### Crystals that contain indium compared by band gaps

This table gives band gaps for 14 crystals that contain indium. None of these values are measured. They come from rSCAN calculations carried out in GPAW. We took the structures as relaxed with PBEsol and did not relax them again. No calculation was needed for the mean atomic mass, since it follows from the formula.

| crystal | structure | band gap (eV) | mean atomic mass (u) |
|---|---|---|---|
| In6SbAs5 | Cm | 0.000 | 99 |
| In3Sb2As | Imm2 | 0.000 | 110 |
| InAs | rock salt | 0.000 | 95 |
| AlIn5N6 | P3m1 | 0.379 | 57 |
| GaIn2AsP2 | P3m1 | 0.474 | 73 |
| GaIn2AsP2 | I-4m2 | 0.880 | 73 |
| YScInN3 | P3m1 | 1.578 | 48 |
| ZnIn4CdO8 | F-43m | 1.670 | 55 |
| ScAl2InSe6 | R3 | 1.734 | 69 |
| Al3InP4 | P-43m | 2.047 | 40 |
| In3BiO6 | R3 | 2.170 | 65 |
| ScGa2InO6 | Cm | 2.968 | 40 |
| AlInO3 | R32 | 3.187 | 38 |
| Al2GaInO6 | Pm | 3.213 | 33 |

Crystals with a larger band gap mostly have a lower mean atomic mass, though this is a tendency and not a strict rule. The trend does not hold for In3BiO6 and YScInN3. The band gap is 2.170 eV for In3BiO6 and 1.578 eV for YScInN3, while the mean atomic mass is 65 u and 48 u respectively, so the mean atomic mass of In3BiO6 is higher. The mean band gap is 2.642 eV for the 5 crystals that contain oxygen and 0.788 eV for all others.